Listed in this table are 13 films with (11-20) faces, together with their band gap and electron affinity. All values were calculated with PBEsol+D3 using SIESTA. The crystal structures had previously been relaxed with PBE, and these calculations were made on the relaxed structures.

```
crystal           crystal structure    film  band gap (eV)  electron affinity (eV)
MgZnO2(11-20)                  P3m1   8.2 Å           2.13                     3.4
AlGa2AsP2(11-20)               P3m1   4.0 Å           1.93                     3.6
AlIn2As2P(11-20)               P3m1   4.2 Å           1.85                     3.5
MgCd4Se5(11-20)                 R3m   6.5 Å           1.78                     3.9
Mg2ZnCdO4(11-20)               P3m1   5.1 Å           1.58                     3.7
Zn3CdO4(11-20)                 P3m1   6.7 Å           1.24                     4.5
InAlN2(11-20)                  P3m1   6.7 Å           1.18                     4.2
Zn2CdO3(11-20)                 P3m1  10.1 Å           0.85                     4.9
GaAlSb2(11-20)                  R3m  13.2 Å           0.68                     3.9
AlGa4Sb5(11-20)                 R3m   8.8 Å           0.68                     3.9
InN(11-20)                 wurtzite  10.7 Å           0.39                     4.9
InCuO2(11-20)              P6_3/mmc   6.7 Å           0.30                     4.5
Al2InSb3(11-20)                P3m1   6.7 Å           0.17                     4.6
```

- Of the crystals listed, 3 contain magnesium. Their mean electron affinity is 3.7 eV, compared with 4.2 eV for the others.
- Taken as a whole, the table shows a smaller band gap for crystals whose electron affinity is larger.
- The tendency does not hold for Zn3CdO4(11-20) and GaAlSb2(11-20). With an electron affinity of 4.5 eV, Zn3CdO4(11-20) lies above GaAlSb2(11-20) at 3.9 eV, yet the band gap of Zn3CdO4(11-20) is larger, with 1.24 eV against 0.68 eV.
- Zn2CdO3(11-20) and InCuO2(11-20) also run counter to the general trend: with 4.9 eV against 4.5 eV, Zn2CdO3(11-20) has the larger electron affinity, while its band gap (0.85 eV) is larger than that of InCuO2(11-20) (0.30 eV).